### Crystals that contain selenium: computed mean nearest-neighbour distance and formation energy

Listed are 12 crystals that contain selenium with their mean nearest-neighbour distance and formation energy, all calculated with PET-OMat-S as implemented in UPET.

```
crystal             mean nearest-neighbour distance (Å)  formation energy (eV/atom)
AlCuSiSe4 (I-4)                                    2.36                     −0.5337
Pb3SeS2 (P31m)                                     2.91                     −0.4765
SnPb3Te2Se2 (C2/m)                                 3.13                     −0.4474
Ge3Se2S (Immm)                                     2.77                     −0.1958
MgHgSe2 (P6_3mc)                                   2.63                     −0.7087
Cs3K9Zn2Se8 (Cm)                                   3.00                     −1.0660
Pb4Se3S (P-6m2)                                    2.99                     −0.4862
Zn3Cd3SeS5 (Cm)                                    2.42                     −0.6955
Mg4Cd4Te7Se (P3m1)                                 2.78                     −0.6935
GePb3Se4 (P4/mmm)                                  2.96                     −0.4407
Zn3SeS2 (P31m)                                     2.38                     −0.7740
SnSe2 (Fd-3m)                                      2.75                     −0.3464
```

The formation energies span −1.0660 eV/atom (Cs3K9Zn2Se8) to −0.1958 eV/atom (Ge3Se2S). The table gives no sign of a systematic relation between mean nearest-neighbour distance and formation energy. Averaged over the 3 crystals that contain zinc, the formation energy is −0.8452 eV/atom, compared with −0.4810 eV/atom for the rest. Ge3Se2S and Mg4Cd4Te7Se nearly match in mean nearest-neighbour distance, at 2.77 Å and 2.78 Å, while their formation energies of −0.1958 eV/atom and −0.6935 eV/atom are well apart.